For 7 phosphorus vacancies, we calculated the maximum shift of a host atom and outward shift of the neighbours with GFN1-xTB, using tblite, and gathered the results in the table.

| crystal | crystal structure | defect | max. shift of a host atom (Å) | mean outward shift of neighbours (Å) |
|---|---|---|---|---|
| In2AsP | Pmm2 | P vacancy, +1% biaxial strain in the (100) plane, cell of 31 atoms | 0.55 | −0.53 |
| In3AsP2 | I-4m2 | P vacancy, cell of 29 atoms | 0.71 | −0.43 |
| In4As3P | R3m | P vacancy, cell of 31 atoms | 1.03 | −0.42 |
| Al2GaIn2P5 | Pm | P vacancy (site 8 of 10), cell of 39 atoms | 0.74 | −0.40 |
| Al3GaAsP3 | R3m | P vacancy (next to 4 Al), cell of 31 atoms | 0.56 | −0.34 |
| AlGa3As2P2 | R3m | P vacancy (site 2 of 2), cell of 31 atoms | 0.57 | −0.25 |
| Al5GaP6 | C222 | P vacancy (next to 3 Al and 1 Ga), cell of 23 atoms | 0.60 | −0.10 |

There is no clear trend linking outward shift of the neighbours and maximum shift of a host atom among these crystals.